Calculated values of transverse speed of sound and minimum optical phonon frequency for crystals of space group P-62m

This brief records the transverse speed of sound and minimum optical phonon frequency calculated for 17 crystals of space group P-62m. All values came from PET-OMat-S calculations run in UPET.

```
crystal      transverse speed of sound (km/s)  min. optical phonon at Γ (cm⁻¹)
GaPt2                                   1.438                            43.53
LiLaNi                                  1.812                            69.91
W6Si2Ge                                 1.947                            41.26
Lu3Sc5S                                 2.193                            60.37
ZrHfSn                                  2.308                            55.34
ZrHfAl2Au2                              2.325                            74.99
Ta6Si2Ge                                2.509                           -44.25
MnPdSi                                  2.519                            82.01
CoWGe                                   2.700                            75.81
VPtSi                                   2.809                            91.75
TiMoGe                                  2.900                           110.44
GaNi6Si2                                3.092                           123.52
VPdSi                                   3.112                            98.08
Ni6Si2C                                 3.315                           142.16
Zr3Ti3SiGe2                             3.369                           136.04
TiNbSi                                  3.937                           163.58
VNiSi                                   3.961                           137.98
```

The transverse speed of sound was highest for VNiSi, with 3.961 km/s, and lowest for GaPt2, with 1.438 km/s. The transverse speed of sound mostly rose with the minimum optical phonon frequency across the table. An exception appeared between LiLaNi and Ta6Si2Ge. The minimum optical phonon frequency was 69.91 cm⁻¹ for LiLaNi and -44.25 cm⁻¹ for Ta6Si2Ge, but the transverse speed of sound was 1.812 km/s and 2.509 km/s, so the transverse speed of sound of LiLaNi was lower. The series VNiSi 3.961 km/s, VPdSi 3.112 km/s, VPtSi 2.809 km/s differed in one element only, taken down a group, and the transverse speed of sound dropped at each step. Averaged over the 3 crystals that contain titanium, the transverse speed of sound was 3.402 km/s, against 2.574 km/s for the rest. Negative entries in the phonon table stood for imaginary frequencies, which indicated that the structure was not stable in this form.